**Minimum optical phonon frequency and Young's modulus in crystals that contain germanium**

The table holds the minimum optical phonon frequency and Young's modulus of 9 crystals that contain germanium. All values are my own calculations with GFN1-xTB, run in tblite.

```
crystal   structure  min. optical phonon at Γ (cm⁻¹)  Young's modulus (GPa)
GeC          P6_3mc                            100.2                    266
Si14GeSn      P-4m2                             70.4                    107
Si2Ge3Sn       C222                             44.5                     84
Si3Ge2Sn       Imm2                             42.1                     83
Ge7Sn3         Imm2                             36.4                     77
Si6GeSn3        R3m                             30.4                     75
Ge11Pb         P3m1                             23.9                     67
SiGe4Sn5         Cm                             16.9                     62
Si7GeSn4         Pm                             14.0                     69
```

I see the Young's modulus and the minimum optical phonon frequency rising together in most cases: a crystal with a higher Young's modulus usually has a higher minimum optical phonon frequency. An exception I find is Si7GeSn4, whose Young's modulus (69 GPa) is higher than that of Ge11Pb (67 GPa) while its minimum optical phonon frequency (14.0 cm⁻¹) is lower than that of Ge11Pb (23.9 cm⁻¹). Mean Young's modulus: 80 GPa over the 6 crystals that contain silicon, 137 GPa over the rest.